Below you will find 8 crystals that contain gallium. Their elastic constant C11, bulk modulus and formation energy were calculated with PBEsol, and VASP was the program used. Strictly speaking, the mean atomic mass is not a result of these calculations but a value that follows from the formula.

| crystal | C11 (GPa) | bulk modulus (GPa) | formation energy (eV/atom) | mean atomic mass (u) |
|---|---|---|---|---|
| AlGa2PN2 (I-4m2) | 277.88 | 142.86 | -0.635 | 38 |
| Al2GaAsN2 (I-4m2) | 194.73 | 132.16 | -0.564 | 38 |
| Ga5InN6 (P4/mmm) | 422.42 | 210.77 | -0.085 | 46 |
| GaIn3N4 (P-4m2) | 246.86 | 145.47 | -0.135 | 59 |
| GaIn2P3 (I-4m2) | 128.16 | 71.52 | -0.247 | 65 |
| MgGaInSe4 (R3m) | 76.09 | 44.78 | -0.647 | 75 |
| Al2Ga2Sb3As (R3m) | 93.66 | 55.18 | -0.139 | 79 |
| Ga4Sb3P (P-43m) | 90.37 | 57.54 | -0.145 | 84 |

Next, compare bulk modulus and elastic constant C11. In this table, a higher bulk modulus usually goes along with a higher elastic constant C11. Looking closely, GaIn3N4 and AlGa2PN2 do not fit the pattern. The bulk modulus is 145.47 GPa for GaIn3N4 and 142.86 GPa for AlGa2PN2, while the elastic constant C11 is 246.86 GPa for GaIn3N4 and 277.88 GPa for AlGa2PN2, so the elastic constant C11 of GaIn3N4 is lower. Of the crystals listed, 4 contain nitrogen. Their mean elastic constant C11 is 285.47 GPa, while the others have a mean of 97.07 GPa. Looking down the column, Ga5InN6 has the highest elastic constant C11 in the table (422.42 GPa), while MgGaInSe4 has the lowest (76.09 GPa).